Computed distance to the site's neighbours and change in volume per atom for point defects in crystals that contain indium

The following table gives the distance to the site's neighbours and change in volume per atom of 14 point defects in crystals that contain indium, as calculated with PET-OMat-S in UPET 0.3.1.

| crystal | crystal structure | defect | mean distance to neighbours (Å) | change in volume (%) |
|---|---|---|---|---|
| Al3InO6 | Cm | 5.56% N | 2.07 | 1.003 |
| SrAl2InSb | P3m1 | 25% Sn | 2.78 | 0.116 |
| AlIn2SbP2 | Imm2 | Si-doped, cell of 30 atoms | 2.54 | -1.853 |
| In3AsPN | P3m1 | 25% O | 2.57 | 2.824 |
| GaIn3P4 | R3m | Ge-doped, cell of 32 atoms | 2.48 | 0.501 |
| Al5InSb6 | Pm | Se-doped, cell of 24 atoms | 2.69 | -1.147 |
| Sc5In2N7 | Immm | Hg-doped, cell of 28 atoms | 2.43 | 1.026 |
| Al5InAs3P3 | Cm | 16.7% Si | 2.46 | 0.096 |
| Ti2In5 | P4/mbm | 12.5% Zr | 3.08 | 1.196 |
| Al3Ga2InN6 | Cm | 11.1% Ge | 1.92 | 0.395 |
| ScIn3S6 | R3 | Se-doped, cell of 30 atoms | 2.74 | 0.864 |
| AlGaIn2N4 | I-4 | Si-doped, cell of 32 atoms | 1.80 | -1.523 |
| AlGa2In2P5 | Cm | Mg-doped, cell of 30 atoms | 2.52 | -0.304 |
| CuInS2 | I-42d | Ge-doped, cell of 32 atoms | 2.47 | -0.510 |

The distance to the site's neighbours was largest for Ti2In5 with 12.5% Zr, at 3.08 Å, and smallest for Si-doped AlGaIn2N4, at 1.80 Å. Within this set of crystals, the distance to the site's neighbours and the change in volume per atom showed no clear connection.